## Results on change in volume per atom and distance to the site's neighbours for point defects in crystals that contain oxygen

The table below lists the change in volume per atom and distance to the site's neighbours of 6 point defects in crystals that contain oxygen, as calculated with PBEsol in SIESTA 5.4.2.

| crystal | crystal structure | defect | change in volume (%) | mean distance to neighbours (Å) |
|---|---|---|---|---|
| LaYNb2O8 | C2 | 12.5% H | -0.762 | 1.91 |
| WO3 | P6/mmm | Cu-doped, cell of 24 atoms | -0.850 | 1.93 |
| Mg4CdO5 | I-4m2 | 20% N | 2.412 | 2.12 |
| RbKNb2O6 | Amm2 | 16.7% N | 21.423 | 2.00 |
| Sr3SiO | Pnma | 25% P | 9.089 | 2.82 |
| TlW6O18 | P6mm | Nb-doped, cell of 25 atoms | 1.896 | 1.98 |

Among all entries, the change in volume per atom is largest for RbKNb2O6 with 16.7% N, with 21.423 %, and smallest for Cu-doped WO3, with -0.850 %. Where the distance to the site's neighbours is larger, the change in volume per atom is usually larger too. The comparison of Cu-doped WO3 with LaYNb2O8 with 12.5% H runs against this tendency. Although the distance to the site's neighbours of Cu-doped WO3 is larger, at 1.93 Å compared with 1.91 Å, its change in volume per atom of -0.850 % is smaller than the -0.762 % of LaYNb2O8 with 12.5% H. An almost identical distance to the site's neighbours, 2.00 Å for RbKNb2O6 with 16.7% N and 1.98 Å for Nb-doped TlW6O18, does not lead to a similar change in volume per atom. The values are 21.423 % and 1.896 %.